**Calculated longitudinal speed of sound, Poisson's ratio, volume per atom and elastic constant C44 of crystals that contain lead**

The following table holds calculated longitudinal speed of sound, Poisson's ratio, volume per atom and elastic constant C44 for 7 crystals that contain lead. The calculations used PBEsol and were run in Quantum ESPRESSO.

```
crystal	structure	longitudinal speed of sound (km/s)	Poisson's ratio	volume per atom (Å³)	C44 (GPa)
Mg4SiPbO8	F-43m	6.82	0.3018	10.8	80.5
Pb2HN	R-3m	3.00	0.2920	16.8	28.4
YCu2Pb	Heusler	3.65	0.3422	18.3	40.3
Pb2ClF3	R3m	3.05	0.3584	20.5	9.9
LiPb	CsCl type	2.60	0.3242	21.6	17.3
Cd3PbTe4	P-43m	2.71	0.4399	37.3	4.1
Hg3PbTe4	P-43m	2.42	0.4465	37.6	3.6
```

The volume per atom and the elastic constant C44 mostly move in opposite directions: crystals with a larger volume per atom usually show a lower elastic constant C44. The tendency does not hold for YCu2Pb and Pb2HN. Although YCu2Pb has a larger volume per atom (18.3 Å³, compared with 16.8 Å³), its elastic constant C44 is higher: 40.3 GPa against 28.4 GPa.